The following 12 germanium vacancies were calculated with GFN1-xTB, using tblite 0.8.0. For each crystal the table shows the outward shift of the neighbours and density of states near the Fermi level.

```
crystal    crystal structure                                                                  defect  mean outward shift of neighbours (Å)  DOS within 0.4 eV of the Fermi level (states/eV per atom)
Ge9Sn                    R3m                              Ge vacancy (site 2 of 9), cell of 29 atoms                                  -0.5                                                       0.33
Si3Ge3SnC                R3m                              Ge vacancy (site 1 of 3), cell of 31 atoms                                  -0.4                                                       0.32
Si4Ge5Sn                 R3m                              Ge vacancy (site 3 of 5), cell of 29 atoms                                  -0.5                                                       0.31
Ge7Pb                   P3m1                              Ge vacancy (site 2 of 7), cell of 31 atoms                                  -0.1                                                       0.31
Si4Ge3C                P-43m                                            Ge vacancy, cell of 31 atoms                                  -0.3                                                       0.30
Ge                  I4_1/amd     Ge vacancy, +1% biaxial strain in the (001) plane, cell of 31 atoms                                  -0.1                                                       0.29
Si2Ge5Sn                P3m1                              Ge vacancy (site 4 of 5), cell of 31 atoms                                  -0.1                                                       0.29
Si3Ge4Sn                 R3m                              Ge vacancy (site 1 of 4), cell of 31 atoms                                  -0.7                                                       0.27
Si4Ge3Sn                P3m1                              Ge vacancy (site 2 of 3), cell of 31 atoms                                  -0.1                                                       0.27
Si6Ge5C                 P3m1                              Ge vacancy (site 1 of 5), cell of 35 atoms                                  -0.5                                                       0.26
SiGe7                     Cm                              Ge vacancy (site 6 of 7), cell of 31 atoms                                  -0.1                                                       0.25
Si3GeSnC3               P3m1  Ge vacancy, −1.5% biaxial strain in the (0001) plane, cell of 31 atoms                                  -0.4                                                       0.13
```

We see no clear trend connecting the density of states near the Fermi level to the outward shift of the neighbours here. Of all the crystals listed, the Ge vacancy in Ge9Sn has the highest density of states near the Fermi level, at 0.33 states/eV per atom. The lowest value belongs to the Ge vacancy in Si3GeSnC3, at 0.13 states/eV per atom.